Overview of Young's modulus, formation energy and volume per atom in crystals of three elements

Values of Young's modulus, formation energy and volume per atom were calculated for 14 crystals of three elements using PBEsol in GPAW and are tabulated here.

```
crystal,Young's modulus (GPa),formation energy (eV/atom),volume per atom (Å³)
MnCo2Ge (Heusler),269.42,-0.258,11.38
LiGaS2 (Pmn2_1),46.16,-0.942,20.27
Y2PF3 (Cmmm),65.49,-2.937,23.33
AlGaRu2 (Heusler),283.27,-0.466,13.33
Al4SbAs3 (P-43m),91.73,-0.329,24.42
Fe2CoRh (P4/mmm),241.79,-0.002,12.10
Ni8WMo (P4/m),278.59,-0.120,11.27
Ti2CO (R-3m),367.91,-1.867,9.81
In2AsP (I-42d),77.13,-0.212,26.61
Sc2TiB6 (R-3m),506.58,-0.956,9.31
Li2AuSn (F-43m),75.84,-0.565,16.78
Ga4SbAs3 (Pmm2),93.61,-0.246,24.34
Al2CuIr (Heusler),139.79,-0.564,13.32
TiNbGe2 (Cmmm),167.08,-0.417,16.02
```

The largest and smallest values of Young's modulus are found for Sc2TiB6 (506.58 GPa) and LiGaS2 (46.16 GPa) respectively. There is an inverse tendency: where the volume per atom is larger, the Young's modulus is usually lower. Compare Al4SbAs3 and LiGaS2: the volume per atom is 24.42 Å³ for Al4SbAs3 and 20.27 Å³ for LiGaS2, so Al4SbAs3 has the larger volume per atom. Its Young's modulus is nevertheless higher, at 91.73 GPa against 46.16 GPa. Splitting the table, the 3 crystals that contain titanium give a mean Young's modulus of 347.19 GPa and the others a mean of 151.17 GPa.